Listed here are 11 selenium-doped crystals that contain sulfur together with their gap between filled and empty levels and substitution energy, which were obtained from PBEsol calculations in VASP 6.6.1.

| crystal | crystal structure | defect | gap between filled and empty levels (eV) | substitution energy (eV) |
|---|---|---|---|---|
| CaZrS3 | Pnma | Se-doped, cell of 40 atoms | 0.4 | 0.463 |
| As2S3 | – | Se-doped, sheet, cell of 20 atoms | 2.1 | 0.144 |
| PdS | P4_2/m | Se-doped, cell of 32 atoms | 0.0 | 0.294 |
| Sb4AsPS4 | Cm | Se-doped, cell of 30 atoms | 0.0 | 0.083 |
| Zn2HgS3 | P3m1 | Se-doped, cell of 36 atoms | 0.2 | 0.253 |
| Be5SO4 | R3m | Se-doped, cell of 40 atoms | 0.3 | 1.933 |
| Al2CdS4 | spinel | Se-doped, cell of 28 atoms | 2.3 | 0.493 |
| CuAgS | Pnma | Se-doped, cell of 24 atoms | 0.4 | 0.232 |
| BaNa2S2 | P-3m1 | Se-doped, cell of 30 atoms | 2.9 | 0.159 |
| Zn5TeS4 | R3m | Se-doped, cell of 30 atoms | 0.2 | 0.260 |
| CdS2 | Pa-3 | Se-doped, cell of 24 atoms | 1.0 | 0.165 |

Within this set, the gap between filled and empty levels does not follow the substitution energy in any obvious way. For each defect, the energy refers to a neutral defect and to atoms exchanged with the pure elements.